Crystals that contain oxygen: band gaps

Below are 11 crystals that contain oxygen. The band gaps shown for them are r2SCAN+D3(BJ) results from VASP 6.6.1. Before these calculations, the crystal structures had been relaxed. The method for that was PBEsol. The mean atomic mass is the exception among the columns. It follows from the formula alone.

```json
[
  {"crystal": "AgBiO2 (C2/m)", "mean atomic mass (u)": 87.2, "band gap (eV)": 1.467},
  {"crystal": "CuHgO2 (P3m1)", "mean atomic mass (u)": 74.0, "band gap (eV)": 0.000},
  {"crystal": "Ce2SO2 (P-3m1)", "mean atomic mass (u)": 68.9, "band gap (eV)": 0.000},
  {"crystal": "Ba2SnO4 (I4/mmm)", "mean atomic mass (u)": 65.3, "band gap (eV)": 3.389},
  {"crystal": "Zn3CdO4 (P3m1)", "mean atomic mass (u)": 46.6, "band gap (eV)": 0.568},
  {"crystal": "KSbO3 (R-3)", "mean atomic mass (u)": 41.8, "band gap (eV)": 3.519},
  {"crystal": "KSbO3 (Fd-3m)", "mean atomic mass (u)": 41.8, "band gap (eV)": 2.074},
  {"crystal": "SrCaO2 (P4/mmm)", "mean atomic mass (u)": 39.9, "band gap (eV)": 3.817},
  {"crystal": "ZnCdC2O6 (R-3)", "mean atomic mass (u)": 29.8, "band gap (eV)": 3.971},
  {"crystal": "SiSnC2O8 (Imm2)", "mean atomic mass (u)": 24.9, "band gap (eV)": 2.982},
  {"crystal": "Li2O (antifluorite)", "mean atomic mass (u)": 10.0, "band gap (eV)": 5.712}
]
```

Put the band gap next to the mean atomic mass. Where the band gap is larger, the mean atomic mass is mostly lower. Not every pair follows this. For AgBiO2, the band gap is 1.467 eV, above the 0.000 eV of Ce2SO2. But the mean atomic mass of AgBiO2 is 87.2 u, which is higher than the 68.9 u of Ce2SO2.